Table of minimum direct gap, electron affinity and ionisation energy for films with (110) faces

Below are LDA values of minimum direct gap, electron affinity and ionisation energy for 10 films with (110) faces, all calculated with VASP. All calculations used structures relaxed beforehand with r2SCAN.

| crystal | crystal structure | film | minimum direct gap (eV) | electron affinity (eV) | ionisation energy (eV) |
|---|---|---|---|---|---|
| BAs(110) | zinc blende | 15.2 Å | 1.33 | 5.111 | 5.33 |
| TaAlO4(110) | I4_1md | 4.6 Å | 3.82 | 4.453 | 8.27 |
| GaAs(110) | zinc blende | 22.0 Å | 0.65 | 4.432 | 5.08 |
| SiO2(110) | rutile | 11.9 Å | 3.98 | 4.287 | 8.27 |
| LiGaSe2(110) | I-42d | 10.4 Å | 2.22 | 3.964 | 6.18 |
| MgZnO2(110) | P4/mmm | 12.7 Å | 2.71 | 3.526 | 4.86 |
| ThSiO4(110) | I4_1/amd | 10.1 Å | 4.12 | 3.187 | 7.31 |
| BeSe(110) | zinc blende | 3.7 Å | 3.99 | 3.177 | 6.54 |
| SiGe(110) | zinc blende | 3.9 Å, H-capped | 2.08 | 3.025 | 5.11 |
| ScAlN2(110) | P4/mmm | 19.3 Å | 0.89 | 3.020 | 3.92 |

Values of minimum direct gap range from 0.65 eV for GaAs(110) to 4.12 eV for ThSiO4(110). Across the table, a higher ionisation energy and a larger minimum direct gap generally occur together. The trend does not hold for BAs(110) and MgZnO2(110), among others: BAs(110) has the higher ionisation energy of the two (5.33 eV against 4.86 eV) but a smaller minimum direct gap (1.33 eV against 2.71 eV). For GaAs(110) and SiGe(110), the ionisation energy is almost the same, 5.08 eV and 5.11 eV, whereas the minimum direct gap is clearly different, 0.65 eV and 2.08 eV.